### Calculated mean nearest-neighbour distance and bulk modulus of crystals of three elements

For 14 crystals of three elements, I calculated the mean nearest-neighbour distance and bulk modulus with r2SCAN, using the unnamed plane-wave code. The values are collected below.

| crystal | structure | mean nearest-neighbour distance (Å) | bulk modulus (GPa) |
|---|---|---|---|
| CsRbBr2 | P4/mmm | 3.636 | 16.21 |
| K4ICl3 | Pm-3m | 3.277 | 16.22 |
| NaCdSi | P4/nmm | 2.864 | 36.27 |
| Mg3Te2Se | Immm | 2.836 | 54.03 |
| Cd2HgS3 | P3m1 | 2.550 | 59.94 |
| CdPbS2 | C2/m | 2.715 | 64.78 |
| ZnTe2O5 | Pbcn | 1.913 | 70.83 |
| GaAlP2 | P4/mmm | 2.542 | 103.54 |
| ZrTaAl2 | P4/mmm | 2.885 | 135.54 |
| HfAu7Pt | Imm2 | 2.808 | 154.05 |
| Al4PN3 | P-43m | 1.992 | 162.47 |
| HfCdO3 | R3c | 2.087 | 187.30 |
| TiNb3O8 | Cmmm | 1.986 | 254.97 |
| TaNb2C3 | P-6m2 | 2.267 | 287.30 |

The highest bulk modulus in the table belongs to TaNb2C3 (287.30 GPa), and the lowest to CsRbBr2 (16.21 GPa). As a rule, though not without exceptions, a higher bulk modulus goes together with a smaller mean nearest-neighbour distance in this table. One departure from the trend: ZrTaAl2 has a higher bulk modulus than Cd2HgS3 (135.54 GPa versus 59.94 GPa), while its mean nearest-neighbour distance is larger (2.885 Å versus 2.550 Å). TaNb2C3 and ZnTe2O5 form a further exception: TaNb2C3 has the higher bulk modulus (287.30 GPa against 70.83 GPa), yet its mean nearest-neighbour distance of 2.267 Å is larger than the 1.913 Å of ZnTe2O5.